**Computed band gap and maximum zone-centre phonon frequency without LO shift of crystals of two elements**

The following band gap and maximum zone-centre phonon frequency without LO shift of 8 crystals of two elements were calculated with VASP at the LAK level.

| crystal | band gap (eV) | max. phonon at Γ, no LO shift (cm⁻¹) |
|---|---|---|
| AlP (wurtzite) | 2.7 | 447 |
| SnC7 (P-43m) | 1.8 | 1196 |
| YTe (rock salt) | 0.0 | 162 |
| NbC (rock salt) | 0.0 | 492 |
| SnO2 (P4_2/nmc) | 1.9 | 741 |
| ZnS (zinc blende) | 3.0 | 272 |
| LaB6 (Pm-3m) | 0.0 | 1263 |
| SiC (zinc blende) | 2.2 | 797 |

Knowing the maximum zone-centre phonon frequency without LO shift of a crystal here says little about its band gap.